The table contains 16 point defects in crystals that contain niobium. For each crystal it shows the distance to the site's neighbours and density of states near the Fermi level, calculated with PBEsol in the unnamed plane-wave code.

| crystal | crystal structure | defect | mean distance to neighbours (Å) | DOS within 0.4 eV of the Fermi level (states/eV per atom) |
|---|---|---|---|---|
| NbVC2 | P-6m2 | S-doped, cell of 36 atoms | 2.34 | 0.74 |
| NbC | rock salt | 6.25% N | 2.27 | 0.35 |
| Hf2Ti2NbN5 | R3m | Ta-doped, cell of 40 atoms | 2.18 | 0.38 |
| NbRu3 | P4/mmm | 8.33% Cu, −1.6% biaxial strain in the (001) plane | 2.71 | 0.94 |
| TiNbGe2 | Amm2 | 11.1% Ag | 2.89 | 0.64 |
| TaNbAl6 | C2/m | Hg-doped, cell of 48 atoms | 2.86 | 0.19 |
| NbAl2Ni | I-4m2 | 20% Ta | 2.72 | 0.79 |
| NbSi4C5 | Imm2 | P-doped, cell of 50 atoms | 2.21 | 0.23 |
| Nb2AsP | Imm2 | Si-doped, cell of 36 atoms | 2.58 | 0.36 |
| HfTiTa2Nb2C6 | P3m1 | Mo-doped, cell of 48 atoms | 2.23 | 0.33 |
| Sr3NbAl2O9 | P-3m1 | 11.1% La | 2.69 | 0.31 |
| Ta3Nb2N5 | Amm2 | 20% S | 2.48 | 0.23 |
| Nb3S4 | P6_3/m | N-doped, cell of 28 atoms | 2.34 | 0.41 |
| NbSiC2 | P3m1 | As-doped, cell of 36 atoms | 2.46 | 0.38 |
| NbAlRu2 | Heusler | Ge-doped, cell of 32 atoms | 2.65 | 0.26 |
| Ti4NbAl2C3 | R3m | 25% V | 2.04 | 0.40 |

The highest density of states near the Fermi level in the table belongs to NbRu3 with 8.33% Cu (0.94 states/eV per atom), and the lowest to Hg-doped TaNbAl6 (0.19 states/eV per atom). Knowing the density of states near the Fermi level of a crystal in this table does not tell us much about its distance to the site's neighbours. Split the table in two groups. The 3 crystals that contain tantalum have a mean density of states near the Fermi level of 0.25 states/eV per atom, and all others have a mean of 0.48 states/eV per atom.